Maximum atomic spin moment and gap between filled and empty levels for a set of point defects in crystals that contain copper

Calculated maximum atomic spin moment and gap between filled and empty levels are tabulated for 13 point defects in crystals that contain copper. Calculations were done with r2SCAN+rVV10 in the unnamed code. Relaxation of the structures was done earlier, with r2SCAN, a different method.

| crystal | crystal structure | defect | max. spin moment of an atom (μB) | gap between filled and empty levels (eV) |
|---|---|---|---|---|
| CuPN2 | I-42d | Fe-doped, cell of 32 atoms | 2.6 | 0.6 |
| CuPbAsO4 | P-1 | O interstitial, cell of 29 atoms | 0.6 | 0.5 |
| Cu2WP2Cl2 | – | P vacancy, sheet, cell of 27 atoms | 0.3 | 0.4 |
| Cu2AgPS4 | Pmn2_1 | Pb-doped, cell of 32 atoms | 0.2 | 0.4 |
| Li2CuWMoO8 | P1 | Li vacancy (site 2 of 2), cell of 25 atoms | 0.9 | 0.3 |
| ZnCu2GeS4 | I-42m | 3.12% Cl | 0.2 | 0.3 |
| CuSbS2 | Pnma | V-doped, cell of 32 atoms | 2.0 | 0.0 |
| CuScO2 | P6_3/mmc | close pair of P dopants, cell of 32 atoms | 0.2 | 0.0 |
| AlCuO2 | P6_3/mmc | As-doped, cell of 32 atoms | 0.2 | 0.0 |
| InCuSe2 | I-42d | 12.5% Fe | 2.9 | 0.0 |
| Na2Cu2TeO6 | C2/m | Na vacancy, cell of 32 atoms | 0.7 | 0.0 |
| CuPb2TeO6 | I4/m | N-doped, cell of 50 atoms | 0.7 | 0.0 |
| Cu2ZnSnS4 | I-4 | Cr-doped, cell of 32 atoms | 3.5 | 0.0 |

The mean maximum atomic spin moment is 0.6 μB for the 6 crystals that contain oxygen and 1.7 μB for all others. No clear relation between the gap between filled and empty levels and the maximum atomic spin moment is seen in this table.